**Crystals that contain titanium: calculated mean nearest-neighbour distance, minimum direct gap and density**

Calculations with SCAN in GPAW give the mean nearest-neighbour distance, minimum direct gap and density listed below for 15 crystals that contain titanium. The mean atomic mass follows from the chemical formula alone and is not a result of the calculations.

| crystal | structure | mean nearest-neighbour distance (Å) | mean atomic mass (u) | minimum direct gap (eV) | density (g/cm³) |
|---|---|---|---|---|---|
| TiO2 | P4_2/mnm | 1.954 | 26.62 | 2.22 | 4.3 |
| TiCoSb | half-Heusler | 2.519 | 76.19 | 2.01 | 7.7 |
| NaTiCuN2 | P-4m2 | 2.114 | 32.48 | 1.68 | 3.9 |
| TiIrAs | half-Heusler | 2.535 | 105.00 | 0.90 | 10.4 |
| TiSiO4 | F-43m | 1.653 | 23.32 | 4.84 | 1.9 |
| TiCoAs | half-Heusler | 2.402 | 60.57 | 2.33 | 7.1 |
| TiO2 | I4_1/amd | 1.934 | 26.62 | 2.92 | 3.9 |
| PbTiO3 | cubic perovskite | 2.130 | 60.61 | 2.03 | 8.3 |
| TiO2 | fluorite | 2.077 | 26.62 | 2.25 | 4.8 |
| SrTiO3 | P4mm | 2.104 | 36.70 | 2.70 | 5.1 |
| TiC | zinc blende | 2.040 | 29.94 | 0.68 | 3.8 |
| SrTiO3 | R3m | 2.049 | 36.70 | 3.04 | 5.1 |
| TiCoP | half-Heusler | 2.344 | 45.92 | 2.50 | 5.8 |
| TiNiSi | half-Heusler | 2.394 | 44.88 | 1.57 | 5.3 |
| BaTiO3 | Amm2 | 2.068 | 46.64 | 3.12 | 5.9 |

On the whole, a higher mean atomic mass goes together with a larger mean nearest-neighbour distance in this table. One exception concerns BaTiO3 and NaTiCuN2. The mean atomic mass is higher for BaTiO3 (46.64 u) than for NaTiCuN2 (32.48 u), while the mean nearest-neighbour distance of BaTiO3, at 2.068 Å, is smaller than that of NaTiCuN2, at 2.114 Å. The largest mean nearest-neighbour distance in the table belongs to TiIrAs, at 2.535 Å, and the smallest to TiSiO4, at 1.653 Å.